# Results for crystals that contain boron: mean nearest-neighbour distance, Fermi velocity and density

Below are the mean nearest-neighbour distance, Fermi velocity and density of 9 crystals that contain boron. All values come from PBEsol calculations run in GPAW.

```
crystal  structure  mean nearest-neighbour distance (Å)  mean Fermi velocity (×10⁵ m/s)  density (g/cm³)
InBAs2        P3m1                                 2.23                             4.3             5.67
BP       NiAs type                                 2.16                            10.5             3.43
TaNbB2        Amm2                                 2.13                             6.1            11.01
ScB2        P6/mmm                                 2.04                             6.1             3.76
MnWB2         Amm2                                 2.03                             4.1            11.61
FePdB2        Amm2                                 1.99                             3.6             8.45
AlBAsN        Pmm2                                 1.82                             8.2             4.33
B2SbN          R3m                                 1.77                             4.8             5.57
BSbN2         P3m1                                 1.73                             4.5             6.32
```

The largest and smallest values of density are found for MnWB2 (11.61 g/cm³) and BP (3.43 g/cm³) respectively. Crystals with a higher Fermi velocity tend to have a lower density, though not without exception. One exception is TaNbB2 compared with InBAs2. Its Fermi velocity of 6.1 ×10⁵ m/s exceeds the 4.3 ×10⁵ m/s of InBAs2, while its density of 11.01 g/cm³ is higher than the 5.67 g/cm³ of InBAs2.